## Data on band gaps for crystals that contain iodine

Calculations with LDA in GPAW 26.7.0 supplied the band gaps shown here for 7 crystals that contain iodine. Relaxation of the structures had been done with PBEsol ahead of these runs. Only the formula is needed for the mean atomic mass, so it is not a result of the calculations.

| crystal | band gap (eV) | mean atomic mass (u) |
|---|---|---|
| Li2ICl (P3m1) | 3.675 | 44.06 |
| NaI (CsCl type) | 2.093 | 74.95 |
| Cs2Mg2I3Br2Cl (Pm) | 3.349 | 89.04 |
| BaPI (Cc) | 0.152 | 98.40 |
| CsAg2I3 (Cmcm) | 2.107 | 121.56 |
| Au2ICl (P3m1) | 0.000 | 139.07 |
| Hg4CI4 (I4/mmm) | 0.000 | 146.89 |

Crystals with a higher mean atomic mass mostly have a smaller band gap, though there are exceptions. Cs2Mg2I3Br2Cl and NaI run against this tendency: Cs2Mg2I3Br2Cl has the higher mean atomic mass of the two (89.04 u against 74.95 u), yet its band gap is larger (3.349 eV against 2.093 eV). Band gaps calculated with LDA are usually smaller than measured ones.